**Films with (100) faces and their calculated surface energy and work function**

The surface energy and work function given below for 13 films with (100) faces come from calculations with PBEsol in the unnamed plane-wave code.

```
crystal	crystal structure	film	surface energy (J/m²)	work function (eV)
PtSnTe4(100)	C2/m	16.4 Å	0.132	4.58
Rb2AgPdF6(100)	I4/mmm	9.2 Å	0.352	5.33
In5Bi2P3(100)	I-4m2	6.6 Å	0.482	4.47
LiSc(100)	P4/nmm	9.6 Å	0.965	3.15
La2Ni2Sn(100)	P4/mbm	7.5 Å	1.226	2.62
NiPdSiGe(100)	Pmn2_1	5.2 Å	1.559	4.51
Al5Cu3Ru2(100)	C2/m	12.1 Å	2.306	4.60
ThFe2Si2(100)	I4/mmm	8.0 Å	2.388	4.33
Ni5Pd(100)	C2/m	3.8 Å	2.504	4.55
CrAl(100)	P4/nmm	11.9 Å	2.713	4.29
Nb2Ni(100)	I4/mcm	9.2 Å	2.768	3.77
VIr3(100)	I4/mmm	5.7 Å	3.512	5.11
TaMo2(100)	Fmmm	7.9 Å	3.625	4.04
```

Sorting the crystals by work function gives no clear ordering of the surface energy. The work function is largest for Rb2AgPdF6(100) (5.33 eV) and smallest for La2Ni2Sn(100) (2.62 eV). PtSnTe4(100) and Al5Cu3Ru2(100) differ little in work function, at 4.58 eV and 4.60 eV, but clearly in surface energy, at 0.132 J/m² and 2.306 J/m². Averaged over the 3 crystals that contain palladium, the work function is 4.80 eV, whereas the remaining crystals average 4.10 eV.